# Crystals that contain titanium: Poisson's ratio, formation energy, electronic permittivity and density

In this experiment 6 crystals that contain titanium were calculated with PBEsol in Quantum ESPRESSO, and their Poisson's ratio, formation energy, electronic permittivity and density are set out below.

```
crystal     structure  Poisson's ratio  formation energy (eV/atom)  electronic relative permittivity  density (g/cm³)
TiSiO4          F-43m           0.3970                       -2.95                              2.60            1.883
TiO2         I4_1/amd           0.3623                       -3.16                              6.66            3.903
TiO2         P4_2/mnm           0.2880                       -3.14                              7.88            4.274
TiO2           rutile           0.2903                       -3.14                              7.88            4.276
TiO2           P2_1/c           0.2794                       -3.13                              7.64            4.630
TiCoSb   half-Heusler           0.2790                       -0.70                             19.85            7.714
```

- Sorting the table by density shows the Poisson's ratio decreasing for the most part.
- The tendency fails for TiO2 (rutile) relative to TiO2 (P4_2/mnm): the density is higher for TiO2 (rutile) (4.276 g/cm³, as against 4.274 g/cm³), whereas the Poisson's ratio is higher (0.2903, as against 0.2880).
- The highest Poisson's ratio belongs to TiSiO4 (0.3970) and the lowest to TiCoSb (0.2790).